Crystals of space group Im-3m, with computed density and bulk modulus

The table below lists the density and bulk modulus of 9 crystals of space group Im-3m, as calculated with PBEsol in VASP 6.6.1.

```
crystal	density (g/cm³)	bulk modulus (GPa)
Cs3RbI4	4.6	13.0
Cs3RbBr4	4.5	16.0
Cs3RbCl4	4.0	19.0
Cs3RbF4	5.2	32.2
Y3Al4Ni	4.4	71.3
Mg4AgAu3	9.5	89.0
Al4Ni3Os	8.0	193.1
Ta7In	16.0	198.3
Fe4Co3Pt	10.5	221.0
```

At one end of the range lies Fe4Co3Pt, whose bulk modulus of 221.0 GPa is the highest in the table. At the other end lies Cs3RbI4, with 13.0 GPa. Crystals with a higher bulk modulus are generally found to have a higher density as well, although the trend is not followed in every case. An exception to this is found in Cs3RbCl4 and Cs3RbI4. The bulk modulus of Cs3RbCl4 is higher (19.0 GPa against 13.0 GPa), yet its density is lower, at 4.0 g/cm³ compared with 4.6 g/cm³.